### Crystals of three elements and their calculated band gaps

What you see in the table are the band gaps of 11 crystals of three elements, calculated with SCAN0 using VASP. Before any of this, the structures had already been relaxed with r2SCAN. Keep in mind that the mean atomic mass comes from the formula, not from the calculations.

| crystal | band gap (eV) | mean atomic mass (u) |
|---|---|---|
| LiMgN (half-Heusler) | 4.64 | 15.08 |
| CdTiO3 (R3c) | 5.17 | 41.65 |
| LiMgP (half-Heusler) | 3.08 | 20.74 |
| MgHgSe2 (I-42d) | 2.42 | 95.71 |
| ScSbO3 (R3m) | 5.59 | 42.94 |
| MgHgTe2 (I-42d) | 2.23 | 120.02 |
| GaAlN2 (Cm) | 5.25 | 31.18 |
| Zn2CdO3 (P3m1) | 2.31 | 48.53 |
| LiMgAs (half-Heusler) | 2.87 | 35.39 |
| MgTiO3 (R3c) | 6.19 | 24.03 |
| ReTeS (F-43m) | 1.25 | 115.29 |

The band gap is largest for MgTiO3 (6.19 eV) and smallest for ReTeS (1.25 eV). If you sort by band gap, the mean atomic mass tends to drop as you go along. It is a tendency, not a strict rule.

One pair that breaks the pattern is ScSbO3 and LiMgP. The band gap of ScSbO3 is 5.59 eV and that of LiMgP is 3.08 eV, yet the mean atomic mass of ScSbO3, 42.94 u, is higher than the 20.74 u of LiMgP. Group the crystals into those that contain oxygen, 4 of them, and the others. The mean band gap is 4.82 eV for the first group and 3.11 eV for the second.